Calculated values of mean nearest-neighbour distance and density across crystals that contain silicon

We compute the mean nearest-neighbour distance and density of 9 crystals that contain silicon with SevenNet-l3i5, using SevenNet, and collect the results in the table below. The mean atomic mass does not come from the calculations but follows directly from the formula.

| crystal | structure | mean atomic mass (u) | mean nearest-neighbour distance (Å) | density (g/cm³) |
|---|---|---|---|---|
| SiPb | CsCl type | 118 | 3.15 | 8.1 |
| Hf3Co3Si2Ge | P-6 | 93 | 2.51 | 10.6 |
| Cu2SiTe3 | Imm2 | 90 | 2.56 | 5.6 |
| HfSi2Ge2C | P3m1 | 65 | 2.24 | 6.4 |
| Ni2PdSi3 | P4mm | 51 | 2.35 | 6.9 |
| CrFeSi2 | P2_1 | 41 | 2.29 | 5.9 |
| CdSiO3 | C2/m | 38 | 1.82 | 5.7 |
| LaYSi2O7 | C2 | 36 | 1.77 | 4.2 |
| Mg6SiO8 | P6_3mc | 20 | 1.84 | 2.3 |

A higher density mostly goes with a higher mean atomic mass in this set. The trend does not hold for Ni2PdSi3 and Cu2SiTe3. Although the density of Ni2PdSi3 is higher (6.9 g/cm³ against 5.6 g/cm³), its mean atomic mass is lower (51 u against 90 u). Cu2SiTe3 contains heavier atoms than Ni2PdSi3 yet has the lower density. The reason is the space each atom occupies, 26.616 Å³ for Cu2SiTe3 against 12.424 Å³ for Ni2PdSi3, because density is the mean atomic mass divided by this volume. Cu2SiTe3 and CdSiO3 have nearly the same density (5.6 g/cm³ and 5.7 g/cm³) but clearly different mean atomic mass (90 u and 38 u).